## Crystals that contain strontium: elastic constant C11 and phonon-limited electron mobility at 300 K

For 6 crystals that contain strontium, elastic constant C11 and phonon-limited electron mobility at 300 K were computed at the PBEsol level using Quantum ESPRESSO and are summarized in the table. For the mobility, the bands were fitted to HSE06 in VASP, and the electron–phonon couplings come from a GGA in Quantum ESPRESSO.

| crystal | C11 (GPa) | electron mobility at 300 K (cm²/(V s)) |
|---|---|---|
| SrSe (rock salt) | 107 | 52.71 |
| Sr2HN (R-3m) | 108 | 64.07 |
| SrTe (rock salt) | 88 | 71.04 |
| Sr3SbN (Pm-3m) | 110 | 142.45 |
| SrGaGeH (P3m1) | 143 | 219.22 |
| SrGaSiH (P3m1) | 155 | 254.70 |

A higher phonon-limited electron mobility at 300 K is mostly accompanied by a higher elastic constant C11. SrTe deviates from this trend: its phonon-limited electron mobility at 300 K (71.04 cm²/(V s)) exceeds that of SrSe (52.71 cm²/(V s)), yet its elastic constant C11 (88 GPa) is lower than that of SrSe (107 GPa).